## Exercise: distance to the site's neighbours, substitution energy, maximum gap near the Fermi level and change in volume per atom for a set of point defects in crystals that contain silicon

In the table, 12 point defects in crystals that contain silicon appear with their distance to the site's neighbours, substitution energy, maximum gap near the Fermi level and change in volume per atom. Each value was calculated with r2SCAN+D3(BJ)-ATM in the unnamed code.

| crystal | crystal structure | defect | mean distance to neighbours (Å) | substitution energy (eV) | max. gap near the Fermi level (eV) | change in volume (%) |
|---|---|---|---|---|---|---|
| MgSiP2 | I-42d | Be-doped, cell of 40 atoms | 2.28 | 0.97 | 1.612 | -1.936 |
| SrSiO3 | cubic perovskite | Ca-doped, cell of 40 atoms | 2.55 | -0.36 | 4.004 | -0.859 |
| CdSiAs2 | I-42d | Ga-doped, cell of 40 atoms | 2.53 | 0.92 | 0.951 | -0.190 |
| ZnCu2SiS4 | Pmn2_1 | Ge-doped, cell of 32 atoms | 2.24 | 0.98 | 1.493 | 0.856 |
| ZnCu2SiSe4 | Pmn2_1 | Ga-doped, cell of 32 atoms | 2.57 | 1.43 | 0.485 | 1.202 |
| Si2N2O | Cmc2_1 | Se-doped, cell of 60 atoms | 2.21 | 4.87 | 5.205 | 1.213 |
| SiC | P6_3mc | Ga-doped, cell of 32 atoms | 1.99 | 2.61 | 2.306 | 1.214 |
| In2Si2O7 | Fd-3m | Ge-doped, cell of 44 atoms | 1.88 | 3.11 | 2.606 | 1.248 |
| MgCu2SiS4 | Pmn2_1 | In-doped, cell of 32 atoms | 2.44 | 0.95 | 2.116 | 2.839 |
| ZrSiO4 | I4_1/amd | Bi-doped, cell of 48 atoms | 2.03 | 9.61 | 2.617 | 3.718 |
| Si3N4 | P31c | Te-doped, cell of 28 atoms | 2.05 | 8.56 | 2.498 | 4.999 |
| SiO2 | P4_2/mnm | Sb-doped, cell of 24 atoms | 2.03 | 8.38 | 2.929 | 8.861 |

When the crystals were compared by substitution energy and by distance to the site's neighbours, a higher substitution energy was mostly matched by a smaller distance to the site's neighbours. For Ga-doped ZnCu2SiSe4 compared with In-doped MgCu2SiS4, the tendency was reversed. The substitution energy was 1.43 eV against 0.95 eV, while the distance to the site's neighbours was 2.57 Å against 2.44 Å, so Ga-doped ZnCu2SiSe4 had the higher substitution energy and still the larger distance to the site's neighbours. The largest distance to the site's neighbours in the table belonged to Ga-doped ZnCu2SiSe4, at 2.57 Å, while Ge-doped In2Si2O7 had the smallest distance to the site's neighbours, at 1.88 Å.

The defect energies were computed for neutral defects, with atoms exchanged with the pure elements.